**Crystals of space group Pmm2 that contain nitrogen, lattice parameter a, band gap and density**

This table holds calculated lattice parameter a, band gap and density for 9 crystals of space group Pmm2 that contain nitrogen. The method was r2SCAN+D3(BJ), and the program was VASP 6.6.1. Mean atomic mass needs no calculation and is derived from the formula.

```
crystal   a (Å)  band gap (eV)  mean atomic mass (u)  density (g/cm³)
AlBN2     2.751           2.93                 16.45            2.349
AlGa2BN4  3.022           2.64                 29.16            4.039
AlB3PN3   2.790           1.87                 16.55            2.418
Al4B4PN7  2.870           1.84                 17.51            2.392
GaB3PN3   2.801           1.82                 21.89            3.101
AlB3AsN3  2.832           1.13                 22.04            3.081
GaB3AsN3  2.842           1.13                 27.39            3.730
InB3PN3   2.849           0.46                 27.53            3.695
AlB3SbN3  2.850           0.00                 27.90            3.630
```

- Of all entries, AlGa2BN4 has the largest lattice parameter a (3.022 Å) and AlBN2 the smallest (2.751 Å).
- Crystals with a larger lattice parameter a mostly have a higher mean atomic mass as well.
- Al4B4PN7 and GaB3AsN3 go against this tendency. The lattice parameter a of Al4B4PN7 is 2.870 Å and that of GaB3AsN3 is 2.842 Å, but the mean atomic mass of Al4B4PN7, 17.51 u, is lower than that of GaB3AsN3, 27.39 u.

Some of these crystals exist only on paper, and calculations like these do not tell whether all of them can be made.